# Calculated formation energy, mean nearest-neighbour distance and density of crystals that contain titanium

Below are the formation energy, mean nearest-neighbour distance and density of 11 crystals that contain titanium. All values come from r2SCAN+D3(BJ) calculations run in VASP.

```
crystal            formation energy (eV/atom)  mean nearest-neighbour distance (Å)  density (g/cm³)
TiBrCl3 (P1)                            -1.78                                2.286            3.020
Zr2TiVS8 (P-3m1)                        -1.54                                2.481            3.636
TiSnS4 (Cm)                             -1.00                                2.466            3.815
Ti2P3I3 (Pm)                            -0.59                                2.514            4.538
Ti2TeSe2S (Pm)                          -1.12                                2.543            4.976
Ti2Sn3Se10 (C2/m)                       -0.73                                2.619            5.569
TiSn2Se6 (C2/m)                         -0.68                                2.635            5.578
ZrTiSn3Se10 (Cm)                        -0.79                                2.655            5.583
TiSnTe2Se2 (Pm)                         -0.63                                2.662            5.825
Ti2Te5Se (Pm)                           -0.64                                2.731            6.498
HfTiTe2Se2 (Pm)                         -1.16                                2.653            6.748
```

In general, the density is higher where the mean nearest-neighbour distance is larger, with some exceptions. Against this trend, TiSnTe2Se2 has a larger mean nearest-neighbour distance than HfTiTe2Se2 (2.662 Å and 2.653 Å), but its density of 5.825 g/cm³ is lower than the 6.748 g/cm³ of HfTiTe2Se2. For density, the range runs from 3.020 g/cm³ for TiBrCl3 up to 6.748 g/cm³ for HfTiTe2Se2. Of the crystals listed, 7 contain selenium. Their mean density is 5.825 g/cm³, while the remaining ones average 3.752 g/cm³.